We calculated the density of states near the Fermi level and work function of 9 films with (11-20) faces with PBEsol, using VASP, and collected the results in the table below. The geometries used here had been relaxed with PBE first.

```
crystal          crystal structure                    film  DOS within 0.2 eV of the Fermi level (states/eV per atom)  work function (eV)
TaWMo(11-20)                  P3m1                   6.8 Å                                                        1.0                4.80
MoP(11-20)                 WC type                   9.7 Å                                                        0.9                4.62
MgB2(11-20)                 P6/mmm                   4.6 Å                                                        0.5                4.35
ZnSiAsP(11-20)                 R3m                   9.7 Å                                                        0.2                4.92
NiPdBi2(11-20)               P-3m1                   8.5 Å                                                        0.6                4.40
Al3Ir(11-20)              P6_3/mmc                   4.3 Å                                                        0.3                4.63
In2SbP(11-20)                 R-3m                   6.0 Å                                                        0.7                4.16
Ti(11-20)                   P6/mmm                  11.4 Å                                                        1.5                4.44
AuPdSnPb(11-20)                  –  8 Å, Pb at the surface                                                        0.7                4.19
```

The work function does not follow the density of states near the Fermi level in any clear way. The largest work function belongs to ZnSiAsP(11-20) (4.92 eV), the smallest work function to In2SbP(11-20) (4.16 eV).